# Calculated substitution energy and maximum atomic spin moment of point defects in crystals that contain indium

For 6 point defects in crystals that contain indium, the substitution energy and maximum atomic spin moment were calculated with PBEsol, using VASP 6.6.1. The results are given in the table below.

| crystal | crystal structure | defect | substitution energy (eV) | max. spin moment of an atom (μB) |
|---|---|---|---|---|
| AlGa2InO6 | Cm | Cd-doped, cell of 30 atoms | 4.444 | 0.159 |
| In2SeS | – | Sb-doped, sheet, cell of 32 atoms | 2.187 | 0.174 |
| Al2GaInO6 | R3 | Pb-doped, cell of 40 atoms | 6.868 | 0.235 |
| InNi3 | Cu3Au type | Mn-doped, cell of 32 atoms | 0.160 | 2.852 |
| Al3InO6 | R3 | Ce-doped, cell of 40 atoms | 2.502 | 0.732 |
| ScIn3O6 | R3 | Cd-doped, cell of 40 atoms | 7.891 | 0.100 |

On the whole, a larger maximum atomic spin moment goes together with a lower substitution energy in this table. An exception is found in Pb-doped Al2GaInO6 and Cd-doped AlGa2InO6: although the maximum atomic spin moment of Pb-doped Al2GaInO6 is larger (0.235 μB against 0.159 μB), its substitution energy is higher than that of Cd-doped AlGa2InO6 (6.868 eV against 4.444 eV). The substitution energy is highest for Cd-doped ScIn3O6, at 7.891 eV, and lowest for Mn-doped InNi3, at 0.160 eV. The energies listed are those of neutral defects, with the pure elements as the reservoir for exchanged atoms.